For 7 crystals of space group R3m, the volume per atom, Fermi velocity and density were calculated with PBE in VASP, and the results are collected below. The mean atomic mass needs no calculation of the crystal, since it follows from the formula alone.

| crystal | mean atomic mass (u) | volume per atom (Å³) | mean Fermi velocity (×10⁵ m/s) | density (g/cm³) |
|---|---|---|---|---|
| InCuAg | 95.4 | 18.18 | 10.807 | 8.713 |
| LuScBiSb | 137.7 | 27.83 | 6.656 | 8.215 |
| AlAuSeS | 83.7 | 18.90 | 4.407 | 7.359 |
| FeAuSe2 | 102.7 | 24.01 | 2.158 | 7.102 |
| Hg2SbCl | 139.6 | 36.08 | 3.335 | 6.426 |
| NbVPC | 46.7 | 12.62 | 3.371 | 6.145 |
| MgRuN2 | 38.3 | 12.47 | 1.787 | 5.107 |

The mean atomic mass and the volume per atom largely go together: a higher mean atomic mass usually comes with a larger volume per atom. One exception is InCuAg, which has a higher mean atomic mass than AlAuSeS (95.4 u against 83.7 u) but a smaller volume per atom (18.18 Å³ against 18.90 Å³). The largest volume per atom belongs to Hg2SbCl (36.08 Å³) and the smallest to MgRuN2 (12.47 Å³).